The table below lists the Poisson's ratio and lattice parameter c of 15 crystals of space group I-42m, all calculated with r2SCAN in VASP.

| crystal | Poisson's ratio | c (Å) |
|---|---|---|
| Mg2InCuS4 | 0.343 | 11.15 |
| In4GeBi2Te | 0.296 | 13.20 |
| BeAg2SnS4 | 0.351 | 12.25 |
| Au2HgSiTe4 | 0.361 | 12.26 |
| AlCd2AgTe4 | 0.340 | 12.61 |
| Mg2AlCuTe4 | 0.322 | 12.56 |
| AlCd2AgS4 | 0.367 | 11.00 |
| GaInAg2S4 | 0.370 | 12.13 |
| BeAg2GeS4 | 0.336 | 12.30 |
| AlCd2AgSe4 | 0.363 | 11.58 |
| Ga2HgTe4 | 0.283 | 12.63 |
| Si7C | 0.208 | 10.24 |
| BeAg2PbS4 | 0.366 | 12.05 |
| NbCu3Se4 | 0.396 | 11.10 |
| Ga4AsP3 | 0.231 | 11.00 |

The highest Poisson's ratio belongs to NbCu3Se4, at 0.396. At the other end sits Si7C, whose Poisson's ratio of 0.208 is the lowest in the table. Within this table, knowing the lattice parameter c of a crystal does not help to predict its Poisson's ratio in any clear way. Even with almost the same lattice parameter c, 11.10 Å for NbCu3Se4 and 11.00 Å for Ga4AsP3, these two crystals differ clearly in Poisson's ratio, at 0.396 and 0.231. Consider the series AlCd2AgS4 0.367, AlCd2AgSe4 0.363, AlCd2AgTe4 0.340. From one crystal to the next, a single element is replaced by the one below it in the same group, and each time the Poisson's ratio decreases. On average, the Poisson's ratio is 0.356 for the 7 crystals that contain silver and 0.305 for the remaining ones.